Listed below are 15 crystals of space group R-3m together with their bulk modulus, mean nearest-neighbour distance, Young's modulus and Poisson's ratio. All values were obtained from MACE-MPA-0+D3(BJ) calculations performed in MACE 0.3.16.

| crystal | bulk modulus (GPa) | mean nearest-neighbour distance (Å) | Young's modulus (GPa) | Poisson's ratio |
|---|---|---|---|---|
| NaLaTe2 | 28.3 | 3.2067 | 45.15 | 0.23 |
| La2GeCl2 | 30.3 | 2.9639 | 35.42 | 0.30 |
| GaS | 37.3 | 2.3408 | 61.35 | 0.23 |
| InS | 38.2 | 2.5332 | 58.55 | 0.24 |
| Sn2SeS3 | 48.2 | 2.5955 | 70.66 | 0.26 |
| CaHgO2 | 72.6 | 2.0878 | 40.30 | 0.41 |
| Zr4BiSb3O14 | 168.0 | 2.1603 | 190.40 | 0.31 |
| Mg4Zn3O7 | 169.4 | 2.1162 | 227.88 | 0.28 |
| Al2AsCNO | 172.5 | 1.9645 | 183.00 | 0.32 |
| ScZn2Ga3O8 | 173.1 | 2.0083 | 184.96 | 0.32 |
| Sc3In2N5 | 191.8 | 2.2585 | 293.86 | 0.24 |
| Sc4GaN5 | 218.0 | 2.1992 | 358.20 | 0.23 |
| SiGe5N8 | 218.4 | 1.9051 | 407.74 | 0.19 |
| ZrHf3O8 | 254.2 | 2.1827 | 282.39 | 0.31 |
| SiC5N8 | 306.3 | 1.4462 | 385.83 | 0.29 |

- Within the table, the bulk modulus is highest for SiC5N8, at 306.3 GPa, and lowest for NaLaTe2, at 28.3 GPa.
- As a tendency, the Young's modulus is higher for crystals whose bulk modulus is higher.
- The tendency does not hold for CaHgO2 and GaS. Although the bulk modulus of CaHgO2 is higher (72.6 GPa compared with 37.3 GPa), its Young's modulus, 40.30 GPa, is lower than that of GaS, 61.35 GPa.
- The mean bulk modulus is 41.2 GPa for the 3 crystals that contain sulfur and 166.9 GPa for the rest of the table.